**Computed densities of states near the Fermi level for crystals that contain hafnium**

Calculations with revPBE in Elk yield the densities of states near the Fermi level of the 8 crystals that contain hafnium in the table. Structural relaxation had been carried out separately, with PBEsol. The mean atomic mass is not a result of the calculations but follows from the formula.

```
crystal  structure  mean atomic mass (u)  DOS within 0.2 eV of the Fermi level (states/eV per atom)
Hf4Tl3      P6/mmm                   190                                                       0.28
Hf4Al3      P6/mmm                   114                                                       0.42
HfWC          P3m1                   125                                                       0.32
Zr2HfN3      P-3m1                    67                                                       0.30
HfTi     CsCl type                   113                                                       2.15
HfVCN          R3m                    64                                                       0.44
HfN      rock salt                    96                                                       0.30
HfTi          R-3m                   113                                                       1.61
```

In this table, the mean atomic mass and the density of states near the Fermi level show no clear connection. Although the mean atomic mass of Hf4Al3 (114 u) is close to that of HfTi (CsCl type) (113 u), their density of states near the Fermi level differs clearly: 0.42 states/eV per atom against 2.15 states/eV per atom.